## Calculated change in volume per atom, distance to the site's neighbours and density of states near the Fermi level of point defects in crystals that contain nickel

All the values in the table below come from calculations, not measurements: r2SCAN in the unnamed code was used to work out the change in volume per atom, distance to the site's neighbours and density of states near the Fermi level of 12 point defects in crystals that contain nickel.

| crystal | crystal structure | defect | change in volume (%) | mean distance to neighbours (Å) | DOS within 0.4 eV of the Fermi level (states/eV per atom) |
|---|---|---|---|---|---|
| NiSi | P2_13 | 6.25% Al | 2.55 | 2.5267 | 0.387 |
| MnNi3 | Cu3Au type | Pt-doped, cell of 32 atoms | 1.63 | 2.5682 | 0.661 |
| CoNiPd2Ge4 | Pm | 25% Ga | −0.47 | 2.5861 | 0.361 |
| NiAuSn6Bi2 | C2 | 16.7% In | −0.56 | 3.0625 | 0.435 |
| SrNiAgAs2 | I-4m2 | 10% P, +2% biaxial strain in the (001) plane | −0.87 | 2.3905 | 0.382 |
| Ni3Pd2Pt3Si4 | Pm | Ge-doped, cell of 24 atoms | 1.15 | 2.4742 | 0.194 |
| Ni2B | I4/mcm | N-doped, cell of 24 atoms | 0.62 | 2.1533 | 0.629 |
| GaNiPdAs | Pmn2_1 | Ag-doped, cell of 32 atoms | 0.88 | 2.7250 | 0.339 |
| ZrNi3 | P6_3/mmc | Cu-doped, cell of 24 atoms | 0.57 | 2.6347 | 0.349 |
| HfGaNi | P-62m | Zn-doped, cell of 27 atoms | −0.11 | 2.5345 | 0.387 |
| NiCuPd4Sn2 | Pmmm | 6.25% Pt | 0.07 | 2.7783 | 0.379 |
| Co2NiSi6 | P-3m1 | 4.17% As | 0.84 | 2.3286 | 0.220 |

If you compare the change in volume per atom with the density of states near the Fermi level, you will not find any clear pattern here. The highest density of states near the Fermi level in this table is that of Pt-doped MnNi3, 0.661 states/eV per atom, while the lowest is that of Ge-doped Ni3Pd2Pt3Si4, 0.194 states/eV per atom.